Computed values of effective hole mass and density for crystals of space group C2/m

The table lists the effective hole mass and density of 9 crystals of space group C2/m, calculated with r2SCAN in VASP.

| crystal | hole mass (mₑ) | density (g/cm³) |
|---|---|---|
| Sc6AlInN8 | 0.385 | 4.82 |
| Mg3Zn2Pb3S8 | 0.384 | 5.36 |
| YGaN2 | 0.589 | 6.22 |
| ZrGe3O8 | 1.550 | 5.93 |
| La2YAlO6 | 1.360 | 6.24 |
| YSc6InN8 | 0.404 | 5.04 |
| SrCa2Te3 | 0.361 | 4.44 |
| ScAl3Ga2N6 | 0.626 | 5.26 |
| KTlO | 1.566 | 6.12 |

Crystals with a higher density tend to have a larger effective hole mass as well, though not without exception. Mg3Zn2Pb3S8 and YSc6InN8 depart from this pattern. The density is higher for Mg3Zn2Pb3S8 (5.36 g/cm³) than for YSc6InN8 (5.04 g/cm³), yet the effective hole mass of Mg3Zn2Pb3S8, at 0.384 mₑ, is smaller than the 0.404 mₑ found for YSc6InN8.

The comparison of YGaN2 with ZrGe3O8 gives one more exception. The density is higher for YGaN2 (6.22 g/cm³) than for ZrGe3O8 (5.93 g/cm³), whereas YGaN2's effective hole mass of 0.589 mₑ is smaller than the 1.550 mₑ found for ZrGe3O8. For YGaN2 and La2YAlO6, the density is almost the same (6.22 g/cm³ and 6.24 g/cm³), while the effective hole mass is 0.589 mₑ for the first and 1.360 mₑ for the second.

Whether every one of these crystals can actually be made is not settled by such calculations. Some are known only on paper.